We calculated the lattice parameter b and lattice parameter a of 11 crystals of space group P2/m that contain tellurium. The method was r2SCAN+D3(BJ). The program was GPAW 26.7.0. The results are collected in the table below. Note the mean atomic mass in the table. It depends only on the formula and is not a calculation result.

| crystal | b (Å) | mean atomic mass (u) | a (Å) |
|---|---|---|---|
| HfPtTe4 | 4.002 | 147.33 | 6.40 |
| HfSnTe4 | 3.959 | 134.60 | 6.70 |
| TiPtTe4 | 3.937 | 125.56 | 6.02 |
| ZrTiTe4 | 3.880 | 108.25 | 6.57 |
| TaPtTe4 | 3.873 | 147.74 | 6.12 |
| PtSnTe2S2 | 3.850 | 105.52 | 6.13 |
| Ga4TeSe3 | 3.842 | 80.43 | 6.62 |
| ZrHfTa2Te8 | 3.828 | 137.70 | 6.63 |
| HfSnTe2S2 | 3.742 | 102.75 | 6.57 |
| Hf2TeSeS2 | 3.724 | 104.61 | 6.45 |
| TiPtTe2S2 | 3.592 | 93.71 | 6.18 |

Next, compare the mean atomic mass with the lattice parameter a. In this table, the two show no clear relation. The table contains 5 crystals that contain platinum. For these, the mean lattice parameter a comes to 6.17 Å. For all others it comes to 6.59 Å.

Keep one limit in mind. These calculations do not show whether all of these crystals can be made. Some are known only on paper.